I ran SevenNet-l3i5 calculations in SevenNet 0.13.0 for 11 crystals that contain barium. The table gives their volume per atom, formation energy and density. The mean atomic mass column comes straight from the formula, not from any calculation.

| crystal | structure | volume per atom (Å³) | formation energy (eV/atom) | density (g/cm³) | mean atomic mass (u) |
|---|---|---|---|---|---|
| BaTiAl2O6 | R32 | 11.1 | −2.6578 | 5.0 | 34 |
| Ba2SrTi3O9 | Pm | 13.2 | −3.1090 | 5.5 | 43 |
| BaSr2Sn3O9 | P4/mmm | 14.2 | −2.1764 | 6.4 | 54 |
| Ba2ScNbO6 | P4/mmm | 14.6 | −3.0182 | 5.8 | 51 |
| Ba3CaNb2O9 | P-3m1 | 15.4 | −2.8962 | 5.6 | 52 |
| Ba2VPN4 | P4mm | 15.5 | −0.5869 | 5.5 | 52 |
| Ba2TaBiO6 | Fm-3m | 16.4 | −2.5263 | 7.7 | 76 |
| BaSeO4 | F-43m | 18.9 | −1.5046 | 4.1 | 47 |
| BaP2 | P6/mmm | 24.3 | −0.6939 | 4.5 | 66 |
| BaHgO2 | R-3m | 25.2 | −1.6261 | 6.1 | 92 |
| Ba4TiSn3S12 | I4mm | 27.5 | −1.1695 | 4.0 | 67 |

Crystals with a higher mean atomic mass mostly have a larger volume per atom as well. It is a tendency, not a strict rule. BaSr2Sn3O9 and BaSeO4 go against this. BaSr2Sn3O9 has the higher mean atomic mass, 54 u against 47 u. Yet its volume per atom is smaller, 14.2 Å³ against 18.9 Å³. Another exception is Ba2TaBiO6 compared with BaP2. Ba2TaBiO6 has the higher mean atomic mass, at 76 u against 66 u. Its volume per atom is nonetheless smaller, at 16.4 Å³ against 24.3 Å³ for BaP2. The 8 crystals that contain oxygen have a mean volume per atom of 16.1 Å³. The others average 22.4 Å³.